Results for point defects in crystals that contain niobium: outward shift of the neighbours, maximum shift of a host atom and defect formation energy

Each row is one of 9 point defects in crystals that contain niobium. The columns hold the outward shift of the neighbours, maximum shift of a host atom and defect formation energy. We calculated them in VASP with r2SCAN.

| crystal | crystal structure | defect | mean outward shift of neighbours (Å) | max. shift of a host atom (Å) | defect formation energy (eV) |
|---|---|---|---|---|---|
| NbAlWC | P-6m2 | W vacancy, cell of 31 atoms | -0.039 | 0.09 | 1.135 |
| NbAlO4 | I-4m2 | Al-on-Nb antisite, cell of 30 atoms | -0.020 | 0.10 | 3.428 |
| Ta4NbN5 | P-6m2 | Nb-on-Ta antisite (site 2 of 2), cell of 40 atoms | 0.010 | 0.01 | -0.083 |
| ZrHf4NbN6 | P3m1 | Nb-on-Hf antisite (site 3 of 4), cell of 36 atoms | 0.053 | 0.09 | 1.473 |
| TaNbCN | R3m | Nb vacancy, cell of 27 atoms | 0.055 | 0.16 | 1.839 |
| TiNbAlC | P-3m1 | Ti vacancy, cell of 31 atoms | 0.090 | 0.09 | 5.921 |
| TiNbC2 | R-3m | C vacancy, cell of 27 atoms | 0.097 | 0.11 | 0.554 |
| NbW2Si5Ge | Cm | Ge-on-W antisite (next to 2 Ge and 8 Si), cell of 27 atoms | 0.099 | 0.17 | 4.792 |
| Ti2Ta2NbVC6 | Amm2 | C vacancy (site 5 of 6), cell of 23 atoms | 0.122 | 0.23 | 0.763 |

Compare the maximum shift of a host atom with the outward shift of the neighbours. On the whole, a larger maximum shift of a host atom comes with a larger outward shift of the neighbours. The W vacancy in NbAlWC and the Nb-on-Ta antisite in Ta4NbN5 break the pattern. The W vacancy in NbAlWC has the larger maximum shift of a host atom, at 0.09 Å against 0.01 Å. Its outward shift of the neighbours, -0.039 Å, is smaller than the 0.010 Å of the Nb-on-Ta antisite in Ta4NbN5. Of all crystals here, the C vacancy in Ti2Ta2NbVC6 has the largest maximum shift of a host atom: 0.23 Å. The Nb-on-Ta antisite in Ta4NbN5 has the smallest maximum shift of a host atom: 0.01 Å.

The defect energies are for neutral defects, with atoms exchanged with the pure elements.